For 11 sheets that contain chlorine I ran PBE+D3(BJ) calculations in the unnamed code. The table gives the resulting ionisation energy, electron affinity, minimum direct gap and energy above the bulk.

```
crystal,form,ionisation energy (eV),electron affinity (eV),minimum direct gap (eV),energy above the bulk (J/m²)
Re3Se4Cl,2 layers,6.26,5.155,1.3,0.45
PdPtCl4,2 layers,6.30,5.227,1.1,0.37
GaTeCl,3 layers,6.47,4.285,2.2,0.27
Zr2TiSnN4Cl4,single layer,6.61,5.219,1.4,0.24
LiBiBr2Cl2,3 layers,6.77,4.112,2.9,0.25
NaNbCl6,2 layers,7.64,5.355,2.3,0.22
AlCl3,3 layers,7.79,2.553,5.3,0.19
MgCdCl4,5 layers,7.86,3.880,4.0,0.20
CdCl2,4 layers,7.94,4.344,3.6,0.20
MgCl2,4 layers,8.06,2.361,5.7,0.20
LuYCl6,single layer,8.30,3.219,5.1,0.16
```

Crystals with a higher energy above the bulk mostly have a lower ionisation energy. CdCl2 and AlCl3 go against this. CdCl2 has the higher energy above the bulk (0.20 J/m² against 0.19 J/m²), yet its ionisation energy is higher: 7.94 eV against 7.79 eV.